**Calculated bulk modulus, elastic constant C44 and elastic constant C13 of crystals that contain sodium**

Below are 11 crystals that contain sodium with their bulk modulus, elastic constant C44 and elastic constant C13. All values were calculated with PBEsol using VASP 6.6.1.

\begin{tabular}{lrrrr}
\hline
crystal & structure & bulk modulus (GPa) & C44 (GPa) & C13 (GPa) \\
\hline
NaCrS2 & P-3m1 & 65.5 & 31 & 33.0 \\
NaTiAs & P4/nmm & 45.1 & 20 & 35.2 \\
KNa2 & P6\_3/mmc & 6.0 & 3 & 3.4 \\
NaSrP & P4/nmm & 26.2 & 5 & 15.7 \\
KNaH2 & P4/mmm & 18.1 & 14 & 8.6 \\
Na2SnTeO6 & R-3 & 139.6 & 59 & 82.5 \\
NaLaO2 & R-3m & 69.5 & 24 & 31.6 \\
NaScCdHg & P4mm & 38.4 & 30 & 29.9 \\
NaCuSe & P4/nmm & 45.7 & 22 & 30.5 \\
NaTiS2 & R-3m & 67.7 & 41 & 40.2 \\
Na2BeSnSe4 & I-42m & 36.9 & 1 & 24.2 \\
\hline
\end{tabular}

Bulk modulus and elastic constant C44 tend to rise together in this table. NaLaO2 goes against this: its bulk modulus is higher than that of NaCrS2 (69.5 GPa against 65.5 GPa), yet its elastic constant C44 is lower (24 GPa against 31 GPa). Elastic constant C44 ranges from 1 GPa for Na2BeSnSe4 to 59 GPa for Na2SnTeO6. Calculations of this kind do not show whether all of these crystals can be made. Some exist only on paper.